### Maximum atomic spin moments across crystals that contain oxygen

This table holds calculated values of maximum atomic spin moments for 15 crystals that contain oxygen. The calculations used r2SCAN and were run in VASP. The mean atomic mass listed here is derived from the formula rather than calculated.

```
crystal,structure,max. spin moment of an atom (μB),mean atomic mass (u)
MnH4Br2O2,C2/m,4.5,28
Ti2MnNiO6,R3,4.4,31
LaFeO3,R-3c,4.1,49
La2FeBiO6,R-3,4.1,64
Sr2FeCuSO3,P4/nmm,3.9,47
MnHO2,I4/m,3.8,22
MgCd2CoO4,P3m1,2.6,47
Hf2NbMoO8,C222,2.4,56
V2WO6,P4_2/mnm,1.8,42
HfTi2MoO8,Pmmm,1.7,42
TiV2WO8,Pm,1.6,38
Sr2RuSnO6,I4/m,1.5,49
TiV3O8,C222,1.2,27
HfTi2VO8,Cm,1.0,38
TiNbO4,I-4m2,0.5,34
```

At the top of the maximum atomic spin moment range stands MnH4Br2O2 with 4.5 μB. At the bottom stands TiNbO4 with 0.5 μB. We find no clear link between the mean atomic mass and the maximum atomic spin moment for this set of crystals. Among the 3 crystals that contain manganese, the maximum atomic spin moment averages 4.2 μB. Outside this group the average is 2.2 μB.